Here are 9 films with (110) faces that contain gold with their mean nearest-neighbour distance and net spin moment per atom. Every value comes from a PBE calculation run in VASP.

| crystal | crystal structure | film | mean nearest-neighbour distance (Å) | net moment per atom (μB) |
|---|---|---|---|---|
| Ti2Cu5Au3(110) | – | 10 Å, Ti at the surface | 2.665 | 0.09 |
| NiAu2Pd(110) | P4/mmm | 6.2 Å | 2.664 | 0.20 |
| Zn2CoAu(110) | P4/mmm | 6.6 Å | 2.564 | 0.24 |
| NiAu(110) | P4/mmm | 6.3 Å | 2.623 | 0.26 |
| Ni2AuPt(110) | – | 8 Å, Au at the surface | 2.584 | 0.42 |
| VAu4(110) | I4/m | 9.2 Å | 2.792 | 0.49 |
| MnCo2Au(110) | Pmm2 | 6.4 Å | 2.449 | 1.86 |
| Fe2CoAu(110) | Pmmm | 6.5 Å | 2.444 | 1.89 |
| Mn2NiAu(110) | P4/mmm | 6.3 Å | 2.562 | 2.19 |

Of all the crystals here, VAu4(110) has the largest mean nearest-neighbour distance (2.792 Å) and Fe2CoAu(110) the smallest (2.444 Å). Look down the table and a trend appears: crystals whose net spin moment per atom is larger usually have a mean nearest-neighbour distance that is smaller. Compare VAu4(110) with Zn2CoAu(110). VAu4(110) has a larger net spin moment per atom, 0.49 μB against 0.24 μB, and still its mean nearest-neighbour distance, at 2.792 Å, is larger than that of Zn2CoAu(110), at 2.564 Å.